Here are band gap and formation energy for 17 crystals of space group R-3 that contain oxygen. The calculations used PBEsol and were carried out in GPAW 26.7.0. Mean atomic masses were not calculated by the method. They are taken from the formula. The band gaps here come from PBEsol. They are usually smaller than measured gaps. Not every crystal listed here is known to be synthesizable. Some are hypothetical.

<table>
<tr><th>crystal</th><th>mean atomic mass (u)</th><th>band gap (eV)</th><th>formation energy (eV/atom)</th></tr>
<tr><td>Sr2Zr7O16</td><td>42.8</td><td>4.02</td><td>-3.4956</td></tr>
<tr><td>Zr7Pb2O16</td><td>52.4</td><td>3.30</td><td>-3.1455</td></tr>
<tr><td>LuScB2O6</td><td>33.8</td><td>4.46</td><td>-3.1003</td></tr>
<tr><td>MgTiB2O6</td><td>19.0</td><td>2.99</td><td>-2.7389</td></tr>
<tr><td>TiMnB2O6</td><td>22.0</td><td>0.86</td><td>-2.4086</td></tr>
<tr><td>Ba2SrRuO6</td><td>55.9</td><td>0.00</td><td>-2.1789</td></tr>
<tr><td>MgMnO3</td><td>25.4</td><td>1.88</td><td>-2.1634</td></tr>
<tr><td>HfWH2O6</td><td>46.0</td><td>2.08</td><td>-1.9946</td></tr>
<tr><td>ZrWH2O6</td><td>37.3</td><td>2.03</td><td>-1.9862</td></tr>
<tr><td>TiSn3O8</td><td>44.3</td><td>2.02</td><td>-1.9802</td></tr>
<tr><td>Mn3WO6</td><td>44.5</td><td>0.29</td><td>-1.5980</td></tr>
<tr><td>MnSnO3</td><td>44.3</td><td>0.00</td><td>-1.5119</td></tr>
<tr><td>WSnH2O6</td><td>40.1</td><td>2.19</td><td>-1.4844</td></tr>
<tr><td>CuSnO3</td><td>46.1</td><td>0.00</td><td>-1.1257</td></tr>
<tr><td>Ir3WO8</td><td>74.0</td><td>0.00</td><td>-1.1249</td></tr>
<tr><td>PtSnBi2O6</td><td>82.8</td><td>0.00</td><td>-0.9927</td></tr>
<tr><td>BaCu2Bi2O8</td><td>62.3</td><td>0.00</td><td>-0.9218</td></tr>
</table>

The formation energy ranges from -3.4956 eV/atom for Sr2Zr7O16 to -0.9218 eV/atom for BaCu2Bi2O8. Crystals with a higher formation energy mostly have a smaller band gap. WSnH2O6 and Ba2SrRuO6 run against this tendency. The formation energy of WSnH2O6 is higher, at -1.4844 eV/atom against -2.1789 eV/atom. Yet its band gap is larger, at 2.19 eV against 0.00 eV. Compare MnSnO3 with WSnH2O6. Their formation energies nearly match, at -1.5119 eV/atom and -1.4844 eV/atom. Their band gaps do not, at 0.00 eV and 2.19 eV. For the 3 crystals that contain zirconium, the formation energy averages -2.8758 eV/atom. For all others it averages -1.8089 eV/atom.